Below are mean nearest-neighbour distance and ionisation energy of 9 films that contain zinc. All values come from r2SCAN+D4 calculations in the unnamed plane-wave code.

\begin{tabular}{lrrrr}
\hline
crystal & crystal structure & film & mean nearest-neighbour distance (Å) & ionisation energy (eV) \\
\hline
Zn2GaNO2(100) & Cmc2\_1 & 4.8 Å & 1.89 & 5.5 \\
ZnHgO2(11-20) & P3m1 & 6.8 Å & 1.93 & 6.4 \\
ZnCd3O4(010) & C2/m & 4.9 Å & 2.03 & 4.9 \\
MgZn4O5(100) & C2/m & 17.4 Å & 2.03 & 4.9 \\
SrZnO2(010) & Pnma & 6.6 Å & 2.04 & 5.0 \\
MgZnO2(110) & P4/mmm & 8.5 Å & 2.10 & 4.6 \\
ZnCdO2(110) & P4/mmm & 4.5 Å & 2.13 & 4.7 \\
ZnBe3TeSe2S(010) & Cm & 3.8 Å & 2.14 & 5.7 \\
ZnTe(110) & zinc blende & 13.1 Å & 2.60 & 5.4 \\
\hline
\end{tabular}

No clear link between the mean nearest-neighbour distance and the ionisation energy appears here. The mean nearest-neighbour distance is largest for ZnTe(110), at 2.60 Å, and smallest for Zn2GaNO2(100), at 1.89 Å. With almost equal mean nearest-neighbour distance, 2.13 Å for ZnCdO2(110) and 2.14 Å for ZnBe3TeSe2S(010), the two differ clearly in ionisation energy: 4.7 eV against 5.7 eV.